For 12 films with (010) faces, the work function, density of states near the Fermi level and mean nearest-neighbour distance were calculated with PBE, using Quantum ESPRESSO, and the results are collected in the table.

| crystal | crystal structure | film | work function (eV) | DOS within 0.2 eV of the Fermi level (states/eV per atom) | mean nearest-neighbour distance (Å) |
|---|---|---|---|---|---|
| TiVWN3(010) | Amm2 | 4.3 Å | 4.076 | 0.693 | 2.018 |
| Ti6CN5(010) | C2/m | 4.5 Å | 3.176 | 0.420 | 2.068 |
| Sn2SeO3(010) | – | 12 Å, Se at the surface | 4.744 | 0.084 | 2.125 |
| Zr3CN2(010) | Immm | 9.3 Å | 2.515 | 0.243 | 2.218 |
| CoNiSiGe(010) | Pmc2_1 | 11.8 Å | 4.266 | 0.385 | 2.289 |
| NiPdSiGe(010) | Pmc2_1 | 18.2 Å | 4.273 | 0.389 | 2.373 |
| NiCu5(010) | C2/m | 7.2 Å | 4.605 | 0.438 | 2.496 |
| AlPd2(010) | Pnma | 4.1 Å | 4.663 | 0.449 | 2.525 |
| W2MoSi5Ge(010) | Cm | 4.6 Å | 4.635 | 0.592 | 2.550 |
| TaW(010) | Cmmm | 9.3 Å | 4.738 | 0.810 | 2.747 |
| TaNb(010) | Cmme | 9.4 Å | 4.650 | 1.441 | 2.777 |
| Te(010) | Pm-3m | 9.1 Å | 4.802 | 0.701 | 3.137 |

No crystal here exceeds Te(010) in work function, which reaches 4.802 eV, and none falls below Zr3CN2(010), which comes to 2.515 eV. The mean nearest-neighbour distance and the work function move mostly in the same direction: a larger mean nearest-neighbour distance usually goes with a larger work function. NiCu5(010) and Sn2SeO3(010) go against this tendency: NiCu5(010) has the larger mean nearest-neighbour distance (2.496 Å against 2.125 Å), yet its work function is smaller, 4.605 eV against 4.744 eV. The comparison of Zr3CN2(010) with TiVWN3(010) shows yet another exception of the same kind. With 2.218 Å, Zr3CN2(010) has the larger mean nearest-neighbour distance (against 2.018 Å for TiVWN3(010)), and still its work function, 2.515 eV, is smaller than the 4.076 eV obtained for TiVWN3(010).